The table below collects the volume per atom and density for 6 crystals that contain niobium, computed with PBEsol in VASP 6.6.1. As for the mean atomic mass, that's read straight off the formula rather than computed.

| crystal | mean atomic mass (u) | volume per atom (Å³) | density (g/cm³) |
|---|---|---|---|
| Ba2NbSbTe6 (P-3m1) | 125 | 33.6 | 6.21 |
| NbW7 (P2/m) | 172 | 15.9 | 18.02 |
| Zr2HfNbO8 (Cm) | 48 | 13.8 | 5.84 |
| NbB (rock salt) | 52 | 12.0 | 7.19 |
| NbVIr2O8 (Imm2) | 55 | 10.7 | 8.46 |
| TiNbCN (P3m1) | 42 | 10.5 | 6.59 |

Of all the crystals here, Ba2NbSbTe6 gives the largest volume per atom, 33.6 Å³, and TiNbCN the smallest volume per atom, 10.5 Å³. Most of the time, the crystal with the higher mean atomic mass is also the one with the larger volume per atom. Take NbVIr2O8 and Zr2HfNbO8, though. The mean atomic mass of NbVIr2O8 is higher, 55 u to 48 u, but its volume per atom, at 10.7 Å³, is smaller than the 13.8 Å³ of Zr2HfNbO8.